Density of states near the Fermi level and Fermi velocity in crystals of space group R-3m, calculated values

The table lists the density of states near the Fermi level and Fermi velocity of 8 crystals of space group R-3m, calculated with r2SCAN in VASP. Structural relaxation preceded these calculations and used PBEsol. No calculation is needed for the mean atomic mass, which the formula fixes.

```json
[
  {"crystal": "InAg2", "mean atomic mass (u)": 110.2, "DOS within 0.2 eV of the Fermi level (states/eV per atom)": 0.3, "mean Fermi velocity (×10⁵ m/s)": 12.14},
  {"crystal": "Ag2Sn", "mean atomic mass (u)": 111.5, "DOS within 0.2 eV of the Fermi level (states/eV per atom)": 0.3, "mean Fermi velocity (×10⁵ m/s)": 11.71},
  {"crystal": "IrRu", "mean atomic mass (u)": 146.6, "DOS within 0.2 eV of the Fermi level (states/eV per atom)": 0.9, "mean Fermi velocity (×10⁵ m/s)": 7.29},
  {"crystal": "RhRu", "mean atomic mass (u)": 102.0, "DOS within 0.2 eV of the Fermi level (states/eV per atom)": 1.0, "mean Fermi velocity (×10⁵ m/s)": 6.43},
  {"crystal": "NbCu", "mean atomic mass (u)": 78.2, "DOS within 0.2 eV of the Fermi level (states/eV per atom)": 0.8, "mean Fermi velocity (×10⁵ m/s)": 5.67},
  {"crystal": "TaRu", "mean atomic mass (u)": 141.0, "DOS within 0.2 eV of the Fermi level (states/eV per atom)": 1.1, "mean Fermi velocity (×10⁵ m/s)": 4.37},
  {"crystal": "Mo2N", "mean atomic mass (u)": 68.6, "DOS within 0.2 eV of the Fermi level (states/eV per atom)": 0.5, "mean Fermi velocity (×10⁵ m/s)": 4.21},
  {"crystal": "CoRu", "mean atomic mass (u)": 80.0, "DOS within 0.2 eV of the Fermi level (states/eV per atom)": 1.3, "mean Fermi velocity (×10⁵ m/s)": 4.13}
]
```

The highest Fermi velocity is found for InAg2 and the lowest for CoRu, with 12.14 ×10⁵ m/s and 4.13 ×10⁵ m/s. As a rule, the Fermi velocity is lower where the density of states near the Fermi level is higher, with some exceptions.

Compared with Mo2N, RhRu has the higher density of states near the Fermi level (1.0 states/eV per atom against 0.5 states/eV per atom) and still the higher Fermi velocity (6.43 ×10⁵ m/s against 4.21 ×10⁵ m/s). The Fermi velocity increases steadily along CoRu 4.13 ×10⁵ m/s, RhRu 6.43 ×10⁵ m/s, IrRu 7.29 ×10⁵ m/s, where only one element changes down its group.